## Calculated density and mean nearest-neighbour distance for crystals that contain palladium

The table covers 10 crystals that contain palladium. Its columns give the density and mean nearest-neighbour distance, computed with optPBE-vdW in VASP 6.6.1. One column is different: the mean atomic mass is taken from the formula, not from the calculations.

```
crystal,density (g/cm³),mean atomic mass (u),mean nearest-neighbour distance (Å)
PdSe2 (P2_1/c),6.25,88,2.461
Al3Pd2 (P-3m1),5.96,59,2.553
InAuPd2 (P4/mmm),12.56,131,2.877
Cu2Pd (I4/mmm),9.71,78,2.545
Pd6SiGe2 (P-62m),9.81,90,2.533
TiAuPd (Cmme),11.76,117,2.701
TiPd2 (I4/mmm),9.20,87,2.695
TiAuPd (Cmmm),11.79,117,2.752
PdSnH6 (R-3),3.95,29,1.727
PdSnCl6 (R-3),3.71,55,2.500
```

On the whole, a crystal with a larger mean nearest-neighbour distance also has a higher density. This is a tendency, not a law. Al3Pd2 is an exception. Its mean nearest-neighbour distance is larger than that of Pd6SiGe2 (2.553 Å against 2.533 Å). Yet its density is lower: 5.96 g/cm³ against 9.81 g/cm³. Of all the crystals here, InAuPd2 has the largest mean nearest-neighbour distance: 2.877 Å. At the other end sits PdSnH6, with 1.727 Å. Al3Pd2 and Pd6SiGe2 have almost the same mean nearest-neighbour distance: 2.553 Å and 2.533 Å. Their density differs clearly, 5.96 g/cm³ against 9.81 g/cm³.